This table gives calculated values of the density, formation energy and density of states near the Fermi level for 18 crystals of three elements. The calculations used r2SCAN as implemented in VASP 6.6.1. The mean atomic mass requires no calculation beyond the formula, so it is not a computed result.

| crystal | density (g/cm³) | mean atomic mass (u) | formation energy (eV/atom) | DOS within 0.2 eV of the Fermi level (states/eV per atom) |
|---|---|---|---|---|
| ZrHf3N4 (C2/m) | 12.18 | 85.3 | -1.994 | 0.3 |
| ZrHfN2 (P4/mmm) | 10.50 | 74.4 | -1.982 | 0.3 |
| HfNbN2 (P4/mmm) | 11.05 | 74.9 | -1.512 | 0.4 |
| Mg2FeBr6 (Fm-3m) | 4.00 | 64.9 | -0.748 | 0.5 |
| Al3Ni2Ru (Cmmm) | 6.75 | 49.9 | -0.738 | 0.4 |
| SrCu2As2 (P-3m1) | 5.87 | 72.9 | -0.507 | 0.7 |
| Nb2MoSi6 (C222) | 5.88 | 50.0 | -0.488 | 0.3 |
| Al4CuRh (P4/mmm) | 4.62 | 45.7 | -0.394 | 0.4 |
| Rh3Pb2Se2 (R-3m) | 10.39 | 125.9 | -0.387 | 0.4 |
| TiTaAl2 (P4/mmm) | 7.19 | 70.7 | -0.367 | 0.6 |
| TlCu4Se3 (P4/mmm) | 7.43 | 86.9 | -0.250 | 0.4 |
| TiNb2Mo5 (Cm) | 9.15 | 89.2 | -0.100 | 0.7 |
| Ta2NbAl6 (C222) | 6.84 | 68.5 | -0.100 | 0.6 |
| Cu3AuSn4 (C2/m) | 9.08 | 107.8 | -0.031 | 0.3 |
| In2SbP (P4/mmm) | 6.41 | 95.6 | 0.032 | 0.6 |
| Zn3Ag3Pb2 (Pmm2) | 9.62 | 116.8 | 0.096 | 0.3 |
| SiGeSn (Imm2) | 4.79 | 73.1 | 0.105 | 0.0 |
| AlBC (P-6m2) | 2.89 | 16.6 | 0.183 | 0.2 |

On the whole, the density and the mean atomic mass rise together: where the density is higher, the mean atomic mass is mostly higher too. One counterexample is ZrHfN2, whose density of 10.50 g/cm³ is higher than that of In2SbP (6.41 g/cm³), although its mean atomic mass, 74.4 u, is lower than the 95.6 u of In2SbP. Despite heavier atoms, In2SbP has the lower density, since they take up more space (24.8 Å³ per atom against 11.8 Å³ for ZrHfN2). With density defined as mean atomic mass over volume per atom, the volume difference settles the comparison. With 10.50 g/cm³ and 10.39 g/cm³, ZrHfN2 and Rh3Pb2Se2 are nearly matched in density. In mean atomic mass, however, they differ clearly: 74.4 u for ZrHfN2 and 125.9 u for Rh3Pb2Se2. The 3 crystals that contain hafnium have a mean density of 11.24 g/cm³, compared with 6.73 g/cm³ for the others. The density ranges from 2.89 g/cm³ for AlBC to 12.18 g/cm³ for ZrHf3N4.